# Crystals of space group Cmcm and their band gaps

Below you'll find 11 crystals of space group Cmcm with their band gaps. These are calculated values. The method was SCAN, run in GPAW. I took structures that had already been relaxed with PBEsol. Unlike the other columns, the mean atomic mass is fixed by the formula.

| crystal | band gap (eV) | mean atomic mass (u) |
|---|---|---|
| CsAuO | 1.8 | 115 |
| CsAgO | 1.6 | 86 |
| BaSi | 0.0 | 83 |
| CsSi | 0.0 | 80 |
| CsCuO | 1.4 | 71 |
| CsLiO | 1.9 | 52 |
| LiTaO3 | 4.2 | 47 |
| MgHgHF3 | 3.4 | 47 |
| Li2Ga | 0.0 | 28 |
| MgZnHF3 | 5.6 | 25 |
| LiTi2N3 | 0.2 | 24 |

Sorting by band gap doesn't bring the mean atomic mass into any clear order.